Table of calculated minimum optical phonon frequency and Poisson's ratio: crystals of three elements

Below are 12 crystals of three elements, each with its minimum optical phonon frequency and Poisson's ratio as calculated with PBEsol in VASP.

| crystal | structure | min. optical phonon at Γ (cm⁻¹) | Poisson's ratio |
|---|---|---|---|
| CaZn2O3 | I-4m2 | 110.6 | 0.403 |
| TaCu2Ir | P4/mmm | 124.8 | 0.382 |
| YTaSe4 | P2/c | 42.7 | 0.369 |
| HfGeN2 | P4/mmm | -133.0 | 0.317 |
| Ti2N2O | Cc | 180.6 | 0.317 |
| TiAl2Rh | P4/mmm | 148.1 | 0.307 |
| TiAl3Ni4 | Im-3m | 116.0 | 0.305 |
| CaAuSb | half-Heusler | 105.2 | 0.293 |
| CaCuP | P-62m | 100.6 | 0.262 |
| LuTlSe2 | R-3m | 43.5 | 0.253 |
| LiInS2 | I4_1/amd | 61.5 | 0.223 |
| GaB2P3 | Imm2 | 135.4 | 0.189 |

Of all entries, CaZn2O3 reaches the highest Poisson's ratio (0.403), while GaB2P3 shows the lowest (0.189). Sorting by minimum optical phonon frequency leaves the Poisson's ratio without a recognizable pattern. In this table, a negative frequency denotes an imaginary mode. Such a mode shows that the crystal does not remain stable in the given structure.